### Change in volume per atom, distance to the site's neighbours and density of states near the Fermi level for a set of point defects in crystals that contain silicon

We report here the change in volume per atom, distance to the site's neighbours and density of states near the Fermi level of 18 point defects in crystals that contain silicon. Each value comes from a PBE calculation run in GPAW.

```
crystal   crystal structure                                         defect  change in volume (%)  mean distance to neighbours (Å)  DOS within 0.4 eV of the Fermi level (states/eV per atom)
Zr2Si                I4/mcm                                         25% Ta                 −4.84                            3.157                                                      0.475
Si3Ge2Sn               P3m1                      B-doped, cell of 24 atoms                 −4.18                            2.207                                                      0.094
MoSiGe                 I4mm                     Mn-doped, cell of 27 atoms                 −1.01                            2.646                                                      0.236
ZrTi3Si4                 Pm                                        8.33% V                 −0.63                            2.665                                                      0.433
WSi2                 I4/mmm                                        11.1% V                 −0.60                            2.600                                                      0.186
Ni2RuSi6              P-3m1                                         25% Fe                 −0.50                            2.339                                                      0.394
Si3C                   P3m1                      O-doped, cell of 36 atoms                 −0.22                            2.176                                                      0.184
CoNiSi4                Pmmn                     Fe-doped, cell of 24 atoms                  0.14                            2.319                                                      0.254
Si5Ge2C                 R3m                     As-doped, cell of 32 atoms                  0.24                            2.423                                                      0.115
Si2GeC               Pmn2_1                                        12.5% B                  0.97                            2.015                                                      0.095
Si4GeC3                Amm2                                        8.33% B                  1.33                            2.017                                                      0.092
ZrTiSi2              P2_1/m  25% Zn, +1% biaxial strain in the (100) plane                  1.43                            2.703                                                      0.598
LaIrSi3                I4mm                                       16.7% Al                  1.77                            2.643                                                      0.329
Ti3TaSi4               Pmmm                                       12.5% As                  1.98                            2.830                                                      0.577
Si3Ge                    C2                                         25% Sb                  2.67                            2.644                                                      0.252
Si2Ge3Sn               P3m1                     Bi-doped, cell of 24 atoms                  3.19                            2.805                                                      0.156
PtSi                   Pnma                                         25% In                  7.30                            2.802                                                      0.245
NiSi2              fluorite                                         25% Bi                 23.10                            2.687                                                      0.455
```

The density of states near the Fermi level and the distance to the site's neighbours tend to rise together: a higher density of states near the Fermi level usually comes with a larger distance to the site's neighbours. Against this trend, Ni2RuSi6 with 25% Fe has a higher density of states near the Fermi level than Bi-doped Si2Ge3Sn (0.394 states/eV per atom versus 0.156 states/eV per atom), and still the distance to the site's neighbours of Ni2RuSi6 with 25% Fe is smaller: 2.339 Å against 2.805 Å. The density of states near the Fermi level ranges from 0.092 states/eV per atom for Si4GeC3 with 8.33% B to 0.598 states/eV per atom for ZrTiSi2 with 25% Zn.